The following table gives calculated values for 16 crystals that contain iridium: the formation energy, density of states near the Fermi level and volume per atom, obtained with PBE in VASP 6.6.1.

```
crystal	structure	formation energy (eV/atom)	DOS within 0.2 eV of the Fermi level (states/eV per atom)	volume per atom (Å³)
Cr6PdIr	P-6m2	0.15	1.45	12.598
PdIr	P-3m1	0.08	1.25	14.915
Co4Ir	C2/m	0.05	1.43	11.741
IrRu4	P-3m1	-0.01	0.84	13.914
NiIrRu2Ge2	P-4m2	-0.03	1.27	14.248
Ir6Si2Ge	P-62m	-0.17	0.88	14.551
AlPt2Ir2As	P4mm	-0.23	0.69	15.947
TaNiIr2Si4	Pm	-0.30	0.43	14.266
Al3IrW	I4mm	-0.32	0.71	14.706
Ni2IrSi6	I4/mmm	-0.42	0.18	14.103
CoNi2IrSi4	Pm	-0.56	0.37	12.760
Pd2PtIrSi4	Pm	-0.64	0.24	14.993
Pt2Ir2Si3Ge	Pm	-0.66	0.15	15.297
LaIr2As2	P4/nmm	-0.79	0.57	18.985
ZrHfIrP	Pm	-1.08	0.65	18.038
Li2IrOsO6	R-3	-1.27	0.44	10.055
```

The formation energy mostly follows the density of states near the Fermi level: crystals with a higher density of states near the Fermi level generally show a higher formation energy. The trend does not hold for ZrHfIrP and Ni2IrSi6. Although ZrHfIrP has the higher density of states near the Fermi level, 0.65 states/eV per atom compared with 0.18 states/eV per atom, its formation energy of -1.08 eV/atom is lower than that of Ni2IrSi6, -0.42 eV/atom.

LaIr2As2 and CoNi2IrSi4 also go against the tendency. The density of states near the Fermi level of LaIr2As2 is higher, 0.57 states/eV per atom compared with 0.37 states/eV per atom, but its formation energy is lower, with -0.79 eV/atom against -0.56 eV/atom for CoNi2IrSi4. If we take only the 6 crystals that contain silicon, the mean density of states near the Fermi level is 0.38 states/eV per atom. The crystals outside this group give a mean of 0.93 states/eV per atom.